## A comparison of crystals that contain tantalum by mean nearest-neighbour distance, maximum zone-centre phonon frequency without LO shift and formation energy

This table contains 17 crystals that contain tantalum together with their mean nearest-neighbour distance, maximum zone-centre phonon frequency without LO shift and formation energy. None of the values were taken from elsewhere, since I calculated all of them with MACE-MPA-0 in MACE.

```
crystal              mean nearest-neighbour distance (Å)  max. phonon at Γ, no LO shift (cm⁻¹)  formation energy (eV/atom)
CaMg4Ta (P-6m2)                                     2.90                                 318.1                      0.2578
MgTa2Au (Pmmm)                                      2.78                                 265.5                      0.1296
TaVSi2 (R-3m)                                       2.43                                 341.8                     -0.0718
Ta2NbCo9 (R3m)                                      2.50                                 267.1                     -0.2018
TaMoC2 (P4/mmm)                                     2.21                                 425.5                     -0.2459
TaVBe2C2 (P-6m2)                                    1.95                                 786.6                     -0.2927
TiTa5Ru6 (P2/m)                                     2.66                                 251.7                     -0.4272
TaPt2Mo (Pmm2)                                      2.76                                 168.9                     -0.4841
Ta3Nb3C2N4 (P-3m1)                                  2.21                                 556.5                     -0.8063
K6TaNbS16 (C2)                                      2.39                                 491.9                     -0.8132
Zr3Ta5N8 (Amm2)                                     2.22                                 650.0                     -1.3030
K2TaBiO6 (P4/mmm)                                   2.21                                 690.1                     -2.0047
Ta2PbAs2O9 (I4/mmm)                                 2.02                                 883.9                     -2.0456
Ca2TaBiO6 (I4/m)                                    2.13                                 777.6                     -2.6018
Mg2ScTaO6 (Fm-3m)                                   2.15                                 903.3                     -2.6351
Cs2LaTa2O8 (P4/mmm)                                 2.31                                 842.9                     -2.7374
SrNdTaZnO6 (F-43m)                                  2.16                                 838.3                     -2.8253
```

At the top of the range for formation energy is CaMg4Ta with 0.2578 eV/atom, and at the bottom is SrNdTaZnO6 with -2.8253 eV/atom. The maximum zone-centre phonon frequency without LO shift and the formation energy mostly move in opposite directions: when the maximum zone-centre phonon frequency without LO shift is higher, the formation energy is usually lower. I noticed at least one case that does not fit. With 341.8 cm⁻¹, the maximum zone-centre phonon frequency without LO shift of TaVSi2 is higher than the 168.9 cm⁻¹ of TaPt2Mo, but the formation energy of TaVSi2 is higher, at -0.0718 eV/atom against -0.4841 eV/atom. The mean formation energy is -2.4750 eV/atom among the 6 crystals that contain oxygen and -0.3871 eV/atom among those that do not.